This table holds calculated electron affinity, ionisation energy and band gap for 12 films with (001) faces. The method is LDA, and the program is VASP. Structural relaxation used a different method, r2SCAN.

```
crystal,crystal structure,film,electron affinity (eV),ionisation energy (eV),band gap (eV)
LiAgCl2(001),–,"11 Å, Li at the surface",3.8,5.63,1.836
CsI3(001),Pnma,10.1 Å,4.2,6.09,1.868
ThGeO4(001),I4_1/a,5.7 Å,3.2,6.92,3.674
HfO2(001),P2_1/c,13.1 Å,3.8,7.41,3.638
Y2HfO5(001),Cmcm,16.1 Å,1.6,4.71,3.139
NaBrO3(001),P2_13,13.3 Å,2.6,7.08,4.431
CsReO4(001),I4_1/amd,7.3 Å,3.3,7.58,4.259
Hf2N2O(001),C2/c,9.6 Å,2.3,2.98,0.645
Sc2AlN3(001),I4/mmm,6.5 Å,2.7,3.29,0.617
Na4ZnCdS4(001),I222,21.8 Å,3.1,5.04,1.936
GaAs(001),Pa-3,6.9 Å,4.2,5.45,1.236
AuO(001),C2/c,5.1 Å,6.3,6.50,0.172
```

By and large, the crystals with the larger band gap are also those with the higher ionisation energy. Compare Y2HfO5(001) with AuO(001). With 3.139 eV, Y2HfO5(001) has the larger band gap (against 0.172 eV), yet its ionisation energy of 4.71 eV is lower than the 6.50 eV of AuO(001).

Averaged over the 7 crystals that contain oxygen, the band gap is 2.851 eV. Over the remaining crystals it is 1.499 eV. Of all entries, NaBrO3(001) has the largest band gap (4.431 eV) and AuO(001) the smallest (0.172 eV).